### Calculated Fermi velocity and density of states near the Fermi level for crystals of two elements

Using VASP at the PBEsol+SOC level, we have calculated the Fermi velocity and density of states near the Fermi level of 14 crystals of two elements, and the table below sets them side by side. The crystal structures used here had been relaxed beforehand with PBEsol. Only the mean atomic mass stands apart from the calculated values, because it is determined by the formula.

```
crystal	mean Fermi velocity (×10⁵ m/s)	mean atomic mass (u)	DOS within 0.2 eV of the Fermi level (states/eV per atom)
InAu (P4/mmm)	10.8	155.9	0.378
AuSn (P4/mmm)	11.7	157.8	0.441
AgAu (P4/mmm)	11.5	152.4	0.294
PtIr3 (Imm2)	3.2	192.9	1.379
InAu (R-3m)	12.1	155.9	0.360
WN (zinc blende)	4.2	98.9	0.932
Al2Pt (antifluorite)	9.4	83.0	0.392
Cu3Pt (Pmmm)	6.0	96.4	0.378
SbTe3 (R3m)	7.0	126.1	0.587
NbW2 (CdI2 type)	5.4	153.5	0.795
InTe3 (R3m)	5.3	124.4	0.586
NbMo2 (CdI2 type)	5.9	94.9	0.856
AuBi (P4/mmm)	10.7	203.0	0.356
Ta2Nb (CdI2 type)	4.4	151.6	1.326
```

- In most cases, a crystal with a higher Fermi velocity has a lower density of states near the Fermi level, though this should be read as a tendency rather than a strict rule.
- The tendency does not hold for AuSn and AuBi. With a higher Fermi velocity (11.7 ×10⁵ m/s against 10.7 ×10⁵ m/s), AuSn still has a higher density of states near the Fermi level (0.441 states/eV per atom against 0.356 states/eV per atom).
- Compare Cu3Pt with NbMo2: their Fermi velocity is almost the same, 6.0 ×10⁵ m/s against 5.9 ×10⁵ m/s, while their density of states near the Fermi level stands well apart, 0.378 states/eV per atom against 0.856 states/eV per atom.